What follows is a table of defect formation energy and density of states near the Fermi level for 12 point defects in crystals that contain iridium, all of it calculated with PBE in GPAW.

```json
[
  {"crystal": "ZnIr2Si2", "crystal structure": "P-3m1", "defect": "Ir vacancy, cell of 29 atoms", "defect formation energy (eV)": 1.60, "DOS within 0.4 eV of the Fermi level (states/eV per atom)": 0.35},
  {"crystal": "CoIr", "crystal structure": "R-3m", "defect": "Co-on-Ir antisite, −1.5% biaxial strain in the (0001) plane, cell of 32 atoms", "defect formation energy (eV)": -0.25, "DOS within 0.4 eV of the Fermi level (states/eV per atom)": 1.37},
  {"crystal": "Al4CuPtIr2", "crystal structure": "Pm", "defect": "Cu-on-Pt antisite, cell of 32 atoms", "defect formation energy (eV)": 1.07, "DOS within 0.4 eV of the Fermi level (states/eV per atom)": 0.44},
  {"crystal": "Sc4Al2CuIr", "crystal structure": "R-3m", "defect": "Al vacancy, +0.5% biaxial strain in the (0001) plane, cell of 31 atoms", "defect formation energy (eV)": 1.10, "DOS within 0.4 eV of the Fermi level (states/eV per atom)": 0.65},
  {"crystal": "Ti6Al16Ir7", "crystal structure": "Fm-3m", "defect": "Ti-on-Ir antisite (site 2 of 2), cell of 29 atoms", "defect formation energy (eV)": 3.41, "DOS within 0.4 eV of the Fermi level (states/eV per atom)": 0.59},
  {"crystal": "Ir3WO8", "crystal structure": "Cmmm", "defect": "H interstitial, cell of 25 atoms", "defect formation energy (eV)": 0.22, "DOS within 0.4 eV of the Fermi level (states/eV per atom)": 0.40},
  {"crystal": "Ir3RuO8", "crystal structure": "Cmmm", "defect": "O vacancy (site 1 of 3), cell of 23 atoms", "defect formation energy (eV)": 3.32, "DOS within 0.4 eV of the Fermi level (states/eV per atom)": 0.50},
  {"crystal": "NiPd2IrGe2", "crystal structure": "P-4m2", "defect": "Ir-on-Ni antisite, cell of 24 atoms", "defect formation energy (eV)": 1.12, "DOS within 0.4 eV of the Fermi level (states/eV per atom)": 0.47},
  {"crystal": "IrO2", "crystal structure": "P4_2/mnm", "defect": "H interstitial, cell of 25 atoms", "defect formation energy (eV)": 0.20, "DOS within 0.4 eV of the Fermi level (states/eV per atom)": 0.46},
  {"crystal": "LiAl2Ir", "crystal structure": "Heusler", "defect": "Ir vacancy, cell of 31 atoms", "defect formation energy (eV)": 3.14, "DOS within 0.4 eV of the Fermi level (states/eV per atom)": 0.35},
  {"crystal": "Al4RhIr", "crystal structure": "I4/mmm", "defect": "Rh vacancy, cell of 23 atoms", "defect formation energy (eV)": 2.72, "DOS within 0.4 eV of the Fermi level (states/eV per atom)": 0.40},
  {"crystal": "IrTeSe", "crystal structure": "R3", "defect": "Se vacancy (site 2 of 2), cell of 23 atoms", "defect formation energy (eV)": 1.54, "DOS within 0.4 eV of the Fermi level (states/eV per atom)": 0.57}
]
```

There is no obvious pattern connecting the defect formation energy with the density of states near the Fermi level in this set. The highest defect formation energy in the table belongs to the Ti-on-Ir antisite in Ti6Al16Ir7, at 3.41 eV, and the lowest to the Co-on-Ir antisite in CoIr, at −0.25 eV. Each defect is neutral, and its energy is given for atoms exchanged with the pure elements.